# Computed effective electron mass and band gap for crystals that contain tin

For 6 crystals that contain tin, we calculated the effective electron mass and band gap with rVV10 in VASP 6.6.1, and the results are collected in the table below. Prior to these calculations, all structures were relaxed with r2SCAN. Unlike the other columns, the mean atomic mass is obtained from the formula rather than from the calculations.

```
crystal         structure  electron mass (mₑ)  mean atomic mass (u)  band gap (eV)
Ti4PdPt3SiSn3         R3m                1.46                 105.6          0.757
Ti4PdPt3Si2Sn2       Cmm2                0.66                  98.1          0.771
Ti4PdPt3Si3Sn         R3m                0.59                  90.5          0.800
ZrSnO3               P4mm                0.35                  51.6          1.291
Sr2HfSnO6           Fm-3m                0.35                  56.8          4.009
Sr2ZrSnO6           Fm-3m                0.37                  48.1          4.114
```

Among the crystals listed, the largest band gap is found for Sr2ZrSnO6, at 4.114 eV, while Ti4PdPt3SiSn3 has the smallest, at 0.757 eV. There is a clear tendency for the band gap to be smaller in crystals whose mean atomic mass is higher.

Exceptions do occur. Sr2HfSnO6 has a higher mean atomic mass than ZrSnO3 (56.8 u against 51.6 u), yet its band gap is larger (4.009 eV against 1.291 eV). Separating the 3 crystals that contain palladium from the rest gives mean band gaps of 0.776 eV and 3.138 eV, respectively.